# Debye temperature and shear modulus of crystals that contain niobium

The Debye temperature and shear modulus given below were computed for 12 crystals that contain niobium at the SevenNet-l3i5 level, with SevenNet used for all runs. Not all of these crystals are necessarily accessible in practice. Such calculations cannot show this, and some of the structures are hypothetical.

```json
[
  {"crystal": "ZrNbCN", "structure": "P3m1", "elastic Debye temperature (K)": 633.91, "shear modulus (GPa)": 139},
  {"crystal": "TiNbVN3", "structure": "Imm2", "elastic Debye temperature (K)": 617.89, "shear modulus (GPa)": 103},
  {"crystal": "ZrHf2NbO8", "structure": "C2/m", "elastic Debye temperature (K)": 460.32, "shear modulus (GPa)": 75},
  {"crystal": "TiTaNbN3", "structure": "I4mm", "elastic Debye temperature (K)": 440.36, "shear modulus (GPa)": 79},
  {"crystal": "CaNb2PbO6", "structure": "P4/mmm", "elastic Debye temperature (K)": 425.34, "shear modulus (GPa)": 60},
  {"crystal": "NbCrN2", "structure": "R-3m", "elastic Debye temperature (K)": 400.62, "shear modulus (GPa)": 48},
  {"crystal": "TaNb5Al4Mo6", "structure": "C2", "elastic Debye temperature (K)": 388.28, "shear modulus (GPa)": 73},
  {"crystal": "TaNbNi6", "structure": "Pmm2", "elastic Debye temperature (K)": 337.14, "shear modulus (GPa)": 57},
  {"crystal": "Ta5NbFe7", "structure": "R3m", "elastic Debye temperature (K)": 332.17, "shear modulus (GPa)": 72},
  {"crystal": "TaNb3Sb2As2", "structure": "Pmm2", "elastic Debye temperature (K)": 287.68, "shear modulus (GPa)": 48},
  {"crystal": "Ta2Nb3P5", "structure": "C2/m", "elastic Debye temperature (K)": 267.09, "shear modulus (GPa)": 33},
  {"crystal": "TaNbN2", "structure": "P4/mmm", "elastic Debye temperature (K)": 253.02, "shear modulus (GPa)": 31}
]
```

Where a crystal has a higher Debye temperature than another, its shear modulus is in most cases higher as well. Exceptions exist, such as NbCrN2 compared with Ta5NbFe7. The Debye temperature of NbCrN2 (400.62 K) is higher than that of Ta5NbFe7 (332.17 K), but its shear modulus (48 GPa) is lower than 72 GPa.

The same is seen when CaNb2PbO6 is compared with TaNb5Al4Mo6. Although the Debye temperature of CaNb2PbO6 is higher (425.34 K vs. 388.28 K), the shear modulus of CaNb2PbO6 is lower, at 60 GPa compared with 73 GPa for TaNb5Al4Mo6. The highest Debye temperature in the table is found for ZrNbCN (633.91 K), and the lowest Debye temperature for TaNbN2 (253.02 K).